## Calculated c-axis Drude plasma energy and product of resistivity and mean free path of crystals of space group P4/nmm

Here we consider 11 crystals of space group P4/nmm and report their c-axis Drude plasma energy and product of resistivity and mean free path, which were calculated at the PBEsol level with the unnamed code.

```
crystal  c-axis Drude plasma energy (eV)  resistivity × mean free path (×10⁻¹⁶ Ω m²)
HfTaSi                              2.82                                       16.57
LaRuSi                              4.03                                       14.94
ScHfSb                              2.04                                       14.53
TaVGe                               3.92                                       13.24
WSiAs                               4.04                                       12.02
TiCu                                4.00                                       10.40
VAu                                 3.28                                        9.27
AuPt                                4.77                                        8.02
RuMoN                               4.07                                        6.87
AlCu2                               8.26                                        6.46
NiRu                                5.98                                        4.56
```

In most cases, a crystal with a larger product of resistivity and mean free path than another has a lower c-axis Drude plasma energy. Among the departures from this tendency is LaRuSi. Its product of resistivity and mean free path of 14.94 ×10⁻¹⁶ Ω m² exceeds the 9.27 ×10⁻¹⁶ Ω m² of VAu, whereas its c-axis Drude plasma energy (4.03 eV) is higher than the 3.28 eV found for VAu. If we separate the 3 crystals that contain silicon from the rest, their mean product of resistivity and mean free path is 14.51 ×10⁻¹⁶ Ω m², against 9.17 ×10⁻¹⁶ Ω m² for the others.